For 16 point defects in crystals that contain hafnium, change in volume per atom and distance to the site's neighbours were calculated with PBE+D3(BJ), using VASP. The table gives the results.

| crystal | crystal structure | defect | change in volume (%) | mean distance to neighbours (Å) |
|---|---|---|---|---|
| HfPt2Te3Se3 | P3m1 | La-doped, cell of 36 atoms | 1.5 | 3.0465 |
| ZrHfSeS3 | P3m1 | As-doped, cell of 36 atoms | -0.9 | 2.6846 |
| HfSe2 | CdI2 type | 25% P, −3% biaxial strain in the (0001) plane | -3.7 | 2.5805 |
| HfTiSn2S8 | Cm | Sb-doped, cell of 24 atoms | 0.5 | 2.5788 |
| Hf2Sn2Se5S3 | Pm | Te-doped, cell of 24 atoms | 1.6 | 2.9003 |
| HfSn4S10 | P-3m1 | 10% Sb | 2.5 | 3.0541 |
| Hf3Se5S | P3m1 | Sn-doped, cell of 36 atoms | 0.5 | 2.6700 |
| ZrHf2S6 | P-3m1 | As-doped, cell of 36 atoms | -0.6 | 2.6845 |
| HfTiSe3S | P3m1 | Cl-doped, cell of 24 atoms | 0.2 | 2.5591 |
| Hf3Se2S4 | P-3m1 | 25% As | -0.4 | 2.7920 |
| HfTiSe4 | P-3m1 | V-doped, cell of 24 atoms | -0.8 | 2.5381 |
| Hf2TeSe2S | P3m1 | Cl-doped, +1.2% biaxial strain in the (0001) plane, cell of 24 atoms | 0.3 | 2.6959 |
| HfTi4Se7S3 | P3m1 | 11.1% P | -0.4 | 2.4156 |
| ZrHf3Se8 | P-3m1 | 4.17% I | 1.0 | 2.9762 |
| ZrHf2Se6 | P-3m1 | In-doped, cell of 36 atoms | -0.3 | 2.7443 |
| Hf5Te4Se6 | P3m1 | 6.67% In | 1.2 | 2.9643 |

The change in volume per atom ranges from -3.7 % for HfSe2 with 25% P to 2.5 % for HfSn4S10 with 10% Sb. Distance to the site's neighbours and change in volume per atom tend to rise together. A larger distance to the site's neighbours usually comes with a larger change in volume per atom. Against the trend, As-doped ZrHfSeS3 has a larger distance to the site's neighbours than Cl-doped HfTiSe3S, 2.6846 Å against 2.5591 Å, and a change in volume per atom that is smaller, -0.9 % against 0.2 %. Nearly equal distance to the site's neighbours (2.5805 Å for HfSe2 with 25% P, 2.5591 Å for Cl-doped HfTiSe3S) comes here with clearly different change in volume per atom, -3.7 % against 0.2 %. Mean change in volume per atom: 1.5 % for the 3 crystals that contain tin, -0.2 % for the others.